### Films with (11-20) faces: band gap, electron affinity and ionisation energy

The table lists band gap, electron affinity and ionisation energy for 6 films with (11-20) faces, all calculated with optB88-vdW in CP2K 2026.2. The crystal structures were relaxed beforehand with another method, PBEsol.

```
crystal,crystal structure,film,band gap (eV),electron affinity (eV),ionisation energy (eV)
SiGe2Sn(11-20),R3m,"6.2 Å, H-capped",1.352,3.24,4.6
HfTeO(11-20),P3m1,3.5 Å,2.124,3.88,6.0
AlBN2(11-20),–,"7 Å, Al at the surface",2.450,2.76,5.2
MgZnS2(11-20),R3m,3.9 Å,3.118,3.59,6.7
SnC(11-20),wurtzite,"5.3 Å, H-capped",3.259,1.99,5.3
KLuF4(11-20),R-3m,5.8 Å,5.784,2.31,8.1
```

Looking at the ionisation energy alone, the range runs from 4.6 eV for SiGe2Sn(11-20) to 8.1 eV for KLuF4(11-20). As a rule, a higher ionisation energy goes with a larger band gap in this table. Compare HfTeO(11-20) with AlBN2(11-20): HfTeO(11-20) has the higher ionisation energy, 6.0 eV against 5.2 eV, and still its band gap (2.124 eV) is smaller than that of AlBN2(11-20) (2.450 eV).